**Data on crystals that contain nickel: Young's modulus, density, bulk modulus and volume per atom**

Calculations with PBE in SIESTA gave the Young's modulus, density, bulk modulus and volume per atom listed here for 7 crystals that contain nickel.

```
crystal      structure  Young's modulus (GPa)  density (g/cm³)  bulk modulus (GPa)  volume per atom (Å³)
Li2NiH4         I4/mmm                  37.39             2.18                  31                  8.32
Ni3Si       Cu3Au type                 288.18             7.87                 223                 10.77
Ni5Si3            Cmmm                 196.72             7.09                 202                 11.06
GaNi         CsCl type                 134.66             8.50                 168                 12.54
NiIr2Si6          Immm                 125.62             7.52                 172                 15.00
NiAg3       Cu3Au type                  78.98             9.84                 113                 16.13
HfNiGe    half-Heusler                 239.07            10.21                 169                 16.79
```

The volume per atom and the density tend to rise together: a larger volume per atom usually goes with a higher density. Compare Ni5Si3 and Ni3Si: the volume per atom is 11.06 Å³ for Ni5Si3 and 10.77 Å³ for Ni3Si, while the density is 7.09 g/cm³ and 7.87 g/cm³. So the crystal with the larger volume per atom here has the lower density. The density follows from two quantities: mean atomic mass and volume per atom. Their ratio, in u per Å³, is converted to g/cm³ by the factor 1.6605. HfNiGe has the highest density, 10.21 g/cm³, while Li2NiH4 has the lowest, 2.18 g/cm³.